# Films that contain palladium: mean nearest-neighbour distance and surface energy

The table holds the mean nearest-neighbour distance and surface energy of 7 films that contain palladium. All values are my own calculations with SevenNet-0, run in SevenNet.

| crystal | crystal structure | film | mean nearest-neighbour distance (Å) | surface energy (J/m²) |
|---|---|---|---|---|
| Pd2Si(10-10) | P-62m | 22.4 Å | 2.4478 | 1.047 |
| HfPdSi(001) | Pnma | 11.3 Å | 2.5554 | 1.923 |
| NiPdSi2(100) | Pmn2_1 | 5.1 Å | 2.3214 | 0.982 |
| AlPd2(010) | Pnma | 4.1 Å | 2.4963 | 1.478 |
| PdPtSi2(010) | Pmc2_1 | 12.2 Å | 2.4111 | 1.269 |
| NbPd3(100) | I4/mmm | 5.9 Å | 2.7206 | 1.554 |
| Fe2PdPt(110) | Pmmm | 4.3 Å | 2.4886 | 1.251 |

In this set the mean nearest-neighbour distance is smallest for NiPdSi2(100) (2.3214 Å) and largest for NbPd3(100) (2.7206 Å). There is a tendency for the mean nearest-neighbour distance to be larger in crystals whose surface energy is higher, but it does not hold for every pair. Compare HfPdSi(001) with NbPd3(100): the first has the higher surface energy (1.923 J/m² against 1.554 J/m²) and still the smaller mean nearest-neighbour distance (2.5554 Å against 2.7206 Å).